Crystals that contain hafnium: band gaps

Calculations with rSCAN in VASP 6.6.1 gave the band gaps shown here for 10 crystals that contain hafnium. Lattice parameters and atomic positions come from an earlier relaxation with PBE. Mean atomic masses are taken from the formulas, not from the calculations.

```
crystal    structure  mean atomic mass (u)  band gap (eV)
Zr3HfO8         Amm2                  48.3           4.62
Hf3Ti         P4/mmm                 145.8           0.00
Zr3HfO8         C2/c                  48.3           4.62
ZrHfGe2O8        I-4                  45.2           4.43
BaHfAl2O6     P4/mmm                  46.6           2.41
Hf3GeO8         Pmmm                  61.3           1.89
Hf5GeN8         R-3m                  76.9           0.97
BaSrHf2O6      Fm-3m                  67.8           4.17
HfGeSn2O8         Cm                  51.4           2.42
HfSnO4         P-4m2                  60.2           2.28
```

A higher mean atomic mass mostly goes with a smaller band gap in this set. The tendency does not hold in every case. Compare BaSrHf2O6 and BaHfAl2O6: the former has the higher mean atomic mass (67.8 u against 46.6 u), but its band gap is larger (4.17 eV against 2.41 eV). Among the 3 crystals that contain zirconium, the band gap averages 4.56 eV. The other crystals average 2.02 eV.